## Calculated surface energy, density of states near the Fermi level and mean nearest-neighbour distance for films with (010) faces

Listed below are the surface energy, density of states near the Fermi level and mean nearest-neighbour distance of 10 films with (010) faces. The values were calculated with GPAW at the PBEsol level.

<table>
<tr><th>crystal</th><th>crystal structure</th><th>film</th><th>surface energy (J/m²)</th><th>DOS within 0.2 eV of the Fermi level (states/eV per atom)</th><th>mean nearest-neighbour distance (Å)</th></tr>
<tr><td>PdPt5Ge3(010)</td><td>Amm2</td><td>17.6 Å</td><td>1.6</td><td>0.3</td><td>2.489</td></tr>
<tr><td>Ta4WC5(010)</td><td>Immm</td><td>4.4 Å</td><td>1.9</td><td>0.4</td><td>2.136</td></tr>
<tr><td>CoPtSi2(010)</td><td>Pmc2_1</td><td>5.9 Å</td><td>2.4</td><td>0.5</td><td>2.274</td></tr>
<tr><td>TiAl2(010)</td><td>Cmmm</td><td>12.1 Å</td><td>1.7</td><td>0.5</td><td>2.710</td></tr>
<tr><td>TiSi2(010)</td><td>Fddd</td><td>12.3 Å</td><td>2.2</td><td>0.5</td><td>2.509</td></tr>
<tr><td>WSiGe(010)</td><td>Cm</td><td>9.2 Å</td><td>2.2</td><td>0.6</td><td>2.547</td></tr>
<tr><td>TaNbC2(010)</td><td>C2/m</td><td>4.7 Å</td><td>3.7</td><td>0.6</td><td>2.161</td></tr>
<tr><td>Mo2C(010)</td><td>Pbcn</td><td>12.0 Å</td><td>3.4</td><td>0.6</td><td>2.069</td></tr>
<tr><td>TaNbCS(010)</td><td>Imm2</td><td>4.7 Å</td><td>2.7</td><td>0.7</td><td>2.234</td></tr>
<tr><td>TiMo(010)</td><td>Cmmm</td><td>9.2 Å</td><td>2.4</td><td>1.1</td><td>2.645</td></tr>
</table>

A higher density of states near the Fermi level is generally accompanied by a higher surface energy, although the trend is not strict. An exception is provided by TiMo(010) and TaNbC2(010): TiMo(010) has the higher density of states near the Fermi level (1.1 states/eV per atom against 0.6 states/eV per atom), yet its surface energy is lower (2.4 J/m² against 3.7 J/m²). For the 4 crystals that contain carbon, the surface energy averages 2.9 J/m², against 2.1 J/m² for all other entries.